For 10 point defects in crystals that contain gold, the density of states near the Fermi level, change in volume per atom and distance to the site's neighbours were calculated with HISS, using the unnamed code, and are given below.

```
crystal	crystal structure	defect	DOS within 0.4 eV of the Fermi level (states/eV per atom)	change in volume (%)	mean distance to neighbours (Å)
Zn5Au	P-62m	20% Al	0.12	2.27	2.78
Cu3Au	Cu3Au type	Pd-doped, cell of 32 atoms	0.20	-0.83	2.64
AgAu3	I4/mmm	Li-doped, cell of 32 atoms	0.23	-0.59	2.88
CaAl8Au4Si	P4mm	Pt-doped, cell of 28 atoms	0.23	-0.55	2.50
Au5Sn	R32	Zr-doped, cell of 24 atoms	0.26	-0.37	2.92
Au2PdSn3	R-3c	16.7% Ga	0.28	-2.77	2.69
K2AuBr4	P4/mmm	Rb-doped, cell of 28 atoms	0.30	1.27	3.51
AuSn	NiAs type	Zr-doped, cell of 32 atoms	0.32	-0.43	2.84
Ti3Au	Pm-3n	Ta-doped, cell of 32 atoms	0.57	0.32	2.96
Ta3Au	Pm-3n	W-doped, cell of 32 atoms	0.78	-0.45	3.00
```

The highest density of states near the Fermi level in the table, 0.78 states/eV per atom, was found for W-doped Ta3Au. The lowest, 0.12 states/eV per atom, was found for Zn5Au with 20% Al. Crystals with a higher density of states near the Fermi level mostly had a larger distance to the site's neighbours as well. Pt-doped CaAl8Au4Si and Zn5Au with 20% Al went against this. With a density of states near the Fermi level of 0.23 states/eV per atom, Pt-doped CaAl8Au4Si exceeded Zn5Au with 20% Al, at 0.12 states/eV per atom, yet the distance to the site's neighbours of Pt-doped CaAl8Au4Si was 2.50 Å and thus smaller than the 2.78 Å of Zn5Au with 20% Al. The values for Au2PdSn3 with 16.7% Ga and Li-doped AgAu3 did not follow the tendency either. The density of states near the Fermi level was 0.28 states/eV per atom for Au2PdSn3 with 16.7% Ga and 0.23 states/eV per atom for Li-doped AgAu3, so it was higher for Au2PdSn3 with 16.7% Ga, and yet the distance to the site's neighbours of Au2PdSn3 with 16.7% Ga, at 2.69 Å, was smaller than the 2.88 Å of Li-doped AgAu3.